The work function and density of states near the Fermi level of 17 films with (0001) faces are tabulated below. I obtained them from calculations with PBE, carried out in CP2K. The geometries come from an earlier relaxation with PBEsol.

```
crystal        crystal structure                     film  work function (eV)  DOS within 0.2 eV of the Fermi level (states/eV per atom)
TiTa(0001)                     –   9 Å, Ta at the surface               5.206                                                       1.74
La2Lu3(0001)                   –  13 Å, La at the surface               3.261                                                       1.78
TaW2Mo4(0001)                  –  13 Å, Ta at the surface               3.606                                                       0.78
TaGe2(0001)               P6_222                   17.9 Å               4.503                                                       0.57
Zr3Nb2(0001)                   –  13 Å, Nb at the surface               4.419                                                       1.74
Ru3Mo(0001)             P6_3/mmc                    6.5 Å               4.808                                                       1.03
W4Mo(0001)                  R-3m                   13.7 Å               4.183                                                       0.57
VWSi4(0001)                    –    9 Å, V at the surface               4.330                                                       0.55
BaPb3(0001)                 R-3m                   14.3 Å               3.206                                                       0.44
Cu3Sn(0001)             P6_3/mmc                    6.4 Å               4.576                                                       0.39
Ti(0001)                       –   9 Å, Ti at the surface               4.513                                                       1.67
HfSn2(0001)               P6_222                    7.6 Å               4.120                                                       0.81
ReW2Mo4(0001)                  –  13 Å, Re at the surface               4.461                                                       0.65
Pt2Si3(0001)            P6_3/mmc                   12.0 Å               4.358                                                       0.30
NbSi2(0001)                    –   9 Å, Nb at the surface               4.076                                                       0.77
Al3Cu2(0001)                   –  10 Å, Al at the surface               4.340                                                       0.37
NbW2Mo4(0001)                  –  13 Å, Nb at the surface               3.404                                                       0.86
```

La2Lu3(0001) has the highest density of states near the Fermi level in the table, at 1.78 states/eV per atom, and Pt2Si3(0001) the lowest density of states near the Fermi level, at 0.30 states/eV per atom. Knowing the work function of a crystal in this set tells me little about its density of states near the Fermi level. I compared Zr3Nb2(0001) and Pt2Si3(0001): the work function is 4.419 eV for Zr3Nb2(0001) and 4.358 eV for Pt2Si3(0001), nearly equal, while the density of states near the Fermi level is 1.74 states/eV per atom for Zr3Nb2(0001) and 0.30 states/eV per atom for Pt2Si3(0001).